**Films that contain aluminium: ionisation energy, minimum direct gap and electron affinity**

Calculations with LDA in SIESTA give the ionisation energy, minimum direct gap and electron affinity of 16 films that contain aluminium, collected in the table below. Before these calculations, the crystal structures had been relaxed with PBEsol.

| crystal | crystal structure | film | ionisation energy (eV) | minimum direct gap (eV) | electron affinity (eV) |
|---|---|---|---|---|---|
| AlNO4(100) | P2_1 | 3.9 Å | 8.16 | 5.1 | 3.139 |
| Al4SiO8(001) | C2/m | 14.8 Å | 6.94 | 2.5 | 4.436 |
| MgAlGaO4(11-20) | R3m | 4.7 Å | 6.72 | 2.7 | 3.975 |
| Al5GaN6(10-10) | P31m | 14.1 Å | 6.12 | 3.1 | 3.062 |
| GaAlP2(11-20) | P3m1 | 5.8 Å | 5.72 | 1.3 | 4.668 |
| Al2GaP3(100) | I-4m2 | 7.7 Å | 5.67 | 1.7 | 4.451 |
| AlGa2In2P5(11-20) | R3m | 4.0 Å | 5.62 | 2.1 | 3.753 |
| Al3In2SbAs4(11-20) | R3m | 4.2 Å | 5.45 | 1.8 | 3.764 |
| Li4TaAlO6(010) | Amm2 | 15.5 Å | 5.42 | 3.3 | 2.357 |
| Li3Al2GaO6(100) | C2/m | 8.7 Å | 5.38 | 2.4 | 2.980 |
| InAlN2(11-20) | R3m | 8.3 Å | 5.36 | 0.9 | 4.465 |
| Al2InSbAs2(100) | Imm2 | 8.4 Å | 5.06 | 1.2 | 4.113 |
| AlGaPN(11-20) | R3m | 6.9 Å | 4.89 | 0.7 | 4.260 |
| AlN(110) | rock salt | 22.9 Å | 4.77 | 1.4 | 3.563 |
| AlGaAsN(11-20) | P3m1 | 8.8 Å | 4.71 | 0.5 | 4.218 |
| CaAlAs(11-20) | P3m1 | 4.0 Å | 3.67 | 0.8 | 3.022 |

Looking at minimum direct gap alone, AlNO4(100) leads with 5.1 eV, and AlGaAsN(11-20) trails with 0.5 eV. Where the ionisation energy is higher, the minimum direct gap is mostly larger too. GaAlP2(11-20) and Li3Al2GaO6(100) go against this tendency. GaAlP2(11-20) has the higher ionisation energy (5.72 eV against 5.38 eV), yet its minimum direct gap is smaller than that of Li3Al2GaO6(100): 1.3 eV compared with 2.4 eV. On average, the minimum direct gap comes to 3.2 eV for the 5 crystals that contain oxygen, and to 1.4 eV for the rest. With an ionisation energy of 5.42 eV against 5.36 eV, Li4TaAlO6(010) and InAlN2(11-20) are close in that respect. Their minimum direct gaps are not, at 3.3 eV and 0.9 eV.